Shear modulus, transverse speed of sound, bulk modulus and Poisson's ratio of crystals of space group P4/mmm

The table lists the shear modulus, transverse speed of sound, bulk modulus and Poisson's ratio of 9 crystals of space group P4/mmm. All values were calculated with optB88-vdW in CP2K 2026.2.

| crystal | shear modulus (GPa) | transverse speed of sound (km/s) | bulk modulus (GPa) | Poisson's ratio |
|---|---|---|---|---|
| TiTaC2 | 214.0 | 4.67 | 291.93 | 0.21 |
| HfTiCN | 197.2 | 4.56 | 259.89 | 0.20 |
| HfTiC2 | 179.8 | 4.45 | 239.11 | 0.20 |
| AuPt | 32.8 | 1.30 | 190.90 | 0.42 |
| SnPbTeS | 26.1 | 2.02 | 42.81 | 0.25 |
| CdPbSe2 | 25.1 | 1.87 | 49.87 | 0.28 |
| Na2ClF | 21.4 | 3.06 | 33.81 | 0.24 |
| CsSnICl2 | 9.0 | 1.55 | 21.33 | 0.32 |
| CsSnI2Cl | 8.7 | 1.47 | 19.01 | 0.30 |

TiTaC2 has the highest bulk modulus, at 291.93 GPa, and CsSnI2Cl the lowest, at 19.01 GPa. Crystals with a higher bulk modulus mostly have a higher shear modulus as well. For CdPbSe2 and SnPbTeS the order is not as expected. CdPbSe2 has a higher bulk modulus (49.87 GPa against 42.81 GPa) and a lower shear modulus (25.1 GPa against 26.1 GPa). Averaged over the 3 crystals that contain titanium, the bulk modulus is 263.64 GPa. The other crystals average 59.62 GPa.